Crystals of space group Pm that contain oxygen, band gaps

Calculated band gaps of 12 crystals of space group Pm that contain oxygen are given below. Method: r2SCAN+D3(BJ). Program: VASP. Mean atomic masses are taken from the formulas, not from the calculations.

| crystal | band gap (eV) | mean atomic mass (u) |
|---|---|---|
| AgCNO | 0.00 | 37.5 |
| CuSn5O6 | 0.00 | 62.8 |
| CdSn5O6 | 0.00 | 66.8 |
| ZnSnO2 | 0.25 | 54.0 |
| ZnCd2SnO4 | 0.26 | 59.1 |
| Mg2CdSn5O8 | 0.27 | 55.2 |
| ZnSn5O6 | 0.75 | 62.9 |
| Au2C2SN2O | 1.88 | 61.8 |
| TaNb2VO10 | 1.99 | 41.3 |
| Ag2C2SN2O | 2.27 | 39.5 |
| BaPb3O4 | 2.33 | 102.9 |
| Li2C2SN2O | 4.53 | 14.2 |

In this table, band gap does not follow mean atomic mass in any clear way. The mean atomic mass of CuSn5O6 (62.8 u) is close to that of Au2C2SN2O (61.8 u). Their band gaps differ clearly: 0.00 eV against 1.88 eV.